**Table of elastic constant C11, Poisson's ratio, maximum zone-centre phonon frequency without LO shift and volume per atom for crystals that contain aluminium**

The table lists the elastic constant C11, Poisson's ratio, maximum zone-centre phonon frequency without LO shift and volume per atom of 16 crystals that contain aluminium, as calculated with PET-OMat-S in UPET 0.3.1.

| crystal | structure | C11 (GPa) | Poisson's ratio | max. phonon at Γ, no LO shift (cm⁻¹) | volume per atom (Å³) |
|---|---|---|---|---|---|
| AlAu5 | P-62m | 128.4 | 0.4783 | 172 | 17.482 |
| Ti2AlW | P4/mmm | 219.5 | 0.2833 | 300 | 16.292 |
| Zn2AlAgTe4 | I-42m | 58.2 | 0.3089 | 300 | 30.503 |
| AlHgSbSe | R3m | 69.1 | 0.2906 | 334 | 30.402 |
| Al3Rh | P-6m2 | 152.2 | 0.4197 | 338 | 15.537 |
| AlRhRu | I4mm | 311.9 | 0.3286 | 341 | 13.807 |
| Al4NiIrRu2 | R-3m | 352.7 | 0.2525 | 355 | 13.177 |
| Al3Ga4As7 | R3m | 121.5 | 0.2409 | 365 | 23.690 |
| Al3NiCuIr | P4mm | 239.5 | 0.2941 | 376 | 13.016 |
| AlGa2As2P | I-4m2 | 129.2 | 0.2431 | 377 | 22.703 |
| Al5CoRh4 | P4/m | 306.7 | 0.2850 | 378 | 13.152 |
| LiAlS2 | I-42d | 68.0 | 0.2761 | 426 | 20.100 |
| Al3GaB2Sb6 | P31m | 97.3 | 0.2553 | 499 | 25.975 |
| ScAl5N6 | P3m1 | 329.3 | 0.2786 | 822 | 11.264 |
| BaZrAl2O6 | P4/mmm | 297.7 | 0.2424 | 834 | 10.784 |
| AlBPN | P3m1 | 333.6 | 0.2283 | 841 | 11.649 |

A tendency can be seen for the maximum zone-centre phonon frequency without LO shift to be lower in crystals whose Poisson's ratio is higher. ScAl5N6 and Al3Ga4As7 go against this. Although the Poisson's ratio of ScAl5N6 (0.2786) is higher than that of Al3Ga4As7 (0.2409), a higher maximum zone-centre phonon frequency without LO shift is obtained for ScAl5N6: 822 cm⁻¹ against 365 cm⁻¹.

The maximum zone-centre phonon frequency without LO shift of AlBPN, 841 cm⁻¹, is the highest value in the table. At the other end, 172 cm⁻¹ is obtained for AlAu5. Ti2AlW and ScAl5N6 are almost alike in Poisson's ratio (0.2833, 0.2786) but clearly apart in maximum zone-centre phonon frequency without LO shift (300 cm⁻¹, 822 cm⁻¹).